In ABINIT 10.8.3, we ran AM05 calculations on 10 crystals with the wurtzite structure. The table holds the resulting mean nearest-neighbour distance and lattice parameter c.

| crystal | mean nearest-neighbour distance (Å) | c (Å) |
|---|---|---|
| BN | 1.559 | 4.2007 |
| BeO | 1.645 | 4.3732 |
| BeS | 2.096 | 5.6277 |
| InN | 2.160 | 5.7234 |
| BeSe | 2.222 | 5.9699 |
| BeTe | 2.430 | 6.5321 |
| CdS | 2.530 | 6.7343 |
| SiSn | 2.595 | 6.9660 |
| ZnTe | 2.636 | 7.0676 |
| MgTe | 2.800 | 7.4559 |

Every crystal has the same rank in lattice parameter c as in mean nearest-neighbour distance.